Lattice parameter a and Young's modulus for crystals with the Heusler structure that contain silver

This table collects calculated lattice parameter a and Young's modulus for 11 crystals with the Heusler structure that contain silver, obtained with PET-MAD-S 1.6 as implemented in UPET. The column of mean atomic mass derives from the chemical formula rather than from the calculations.

| crystal | a (Å) | mean atomic mass (u) | Young's modulus (GPa) |
|---|---|---|---|
| Li2AlAg | 6.258 | 37.18 | 46 |
| LiAlAg2 | 6.292 | 62.42 | 96 |
| LiGaAg2 | 6.303 | 73.10 | 75 |
| Ca2AgSb | 7.543 | 77.45 | 56 |
| LiInAg2 | 6.586 | 84.38 | 48 |
| Cu2AgRh | 5.997 | 84.47 | 109 |
| LiAg2Sn | 6.614 | 85.35 | 60 |
| Mg2AgAu | 6.553 | 88.36 | 79 |
| Cu2AgSn | 6.305 | 88.42 | 69 |
| NbAgRu2 | 6.225 | 100.73 | 164 |
| AgRu2W | 6.171 | 123.46 | 250 |

Crystals with a larger lattice parameter a mostly have a lower Young's modulus. Compared with Li2AlAg, Mg2AgAu has the larger lattice parameter a (6.553 Å against 6.258 Å), but its Young's modulus, 79 GPa, is higher than the 46 GPa of Li2AlAg.

Replacing one element by the next heavier member of its group lowers the Young's modulus each time: LiAlAg2 96 GPa, LiGaAg2 75 GPa, LiInAg2 48 GPa. The 5 crystals that contain lithium have a mean Young's modulus of 65 GPa, while the others average 121 GPa. Among these crystals, the highest Young's modulus belongs to AgRu2W, at 250 GPa, and the lowest to Li2AlAg, at 46 GPa.